For 14 crystals that contain germanium, we calculated the transverse speed of sound and longitudinal speed of sound with PET-MAD-S 1.6, running UPET. Here is what came out.

```
crystal      structure  transverse speed of sound (km/s)  longitudinal speed of sound (km/s)
Si5Ge6Sn            C2                             3.158                                5.52
Cs2GeSnI6       P4/mmm                             1.447                                2.56
Si2GeSn2           R3m                             2.549                                4.64
Li4La4SiGe5         Cm                             2.695                                4.51
Si2Ge2SnC           Cm                             3.264                                5.74
Si3Ge             C2/m                             4.080                                6.97
Si4GeC5           P3m1                             6.691                               10.63
Ti3MoSi3Ge        Pmm2                             3.585                                6.40
Mg2GeSnAs4         I-4                             2.427                                4.53
HfTiGe2           Amm2                             2.066                                4.35
Ge3TeSeS            Cm                             1.923                                3.21
VGe2Sb             R3m                             1.852                                3.56
Cd4GeSn3As8         C2                             2.070                                3.96
GeSn2Te2Se       P-3m1                             2.049                                3.54
```

Of the crystals in the table, Si4GeC5 has the highest longitudinal speed of sound, at 10.63 km/s, and Cs2GeSnI6 the lowest, at 2.56 km/s. As a rough rule here, the higher the transverse speed of sound, the higher the longitudinal speed of sound.

The trend does not hold for Li4La4SiGe5 compared with Si2GeSn2. With 2.695 km/s against 2.549 km/s, Li4La4SiGe5 has the higher transverse speed of sound, but its longitudinal speed of sound of 4.51 km/s is lower than that of Si2GeSn2, which is 4.64 km/s. The mean longitudinal speed of sound is 6.34 km/s among the 7 crystals that contain silicon and 3.67 km/s among those that don't.